Listed are 8 crystals that contain silicon together with their Fermi velocity and density of states near the Fermi level. The values were calculated in VASP with optB88-vdW. All structures used here were previously relaxed with PBE. Unlike the other columns, the mean atomic mass is obtained from the formula alone and not from the calculations.

| crystal | structure | mean atomic mass (u) | mean Fermi velocity (×10⁵ m/s) | DOS within 0.2 eV of the Fermi level (states/eV per atom) |
|---|---|---|---|---|
| SiSn | P2/c | 73 | 9.108 | 0.454 |
| SiSn | CsCl type | 73 | 13.185 | 0.565 |
| VNiSi | half-Heusler | 46 | 1.318 | 1.354 |
| SiSn | NiAs type | 73 | 9.303 | 0.529 |
| SiGe | P2/c | 50 | 10.589 | 0.394 |
| Ti2ZnSi | Pmmm | 47 | 2.902 | 0.797 |
| Nb2SiC | P4/mmm | 56 | 5.562 | 0.535 |
| TaVSi2 | R-3m | 72 | 3.440 | 0.827 |

For most pairs of crystals in the table, the one with the higher density of states near the Fermi level has the lower Fermi velocity. One departure from this pattern concerns SiSn (CsCl type) and SiSn (P2/c). The density of states near the Fermi level of SiSn (CsCl type) is higher (0.565 states/eV per atom against 0.454 states/eV per atom), while its Fermi velocity is higher (13.185 ×10⁵ m/s against 9.108 ×10⁵ m/s). Of all entries, the density of states near the Fermi level is highest for VNiSi and lowest for SiGe, the values being 1.354 states/eV per atom and 0.394 states/eV per atom respectively. Of the crystals listed, 3 contain tin. Their density of states near the Fermi level averages 0.516 states/eV per atom, while the remaining crystals average 0.781 states/eV per atom.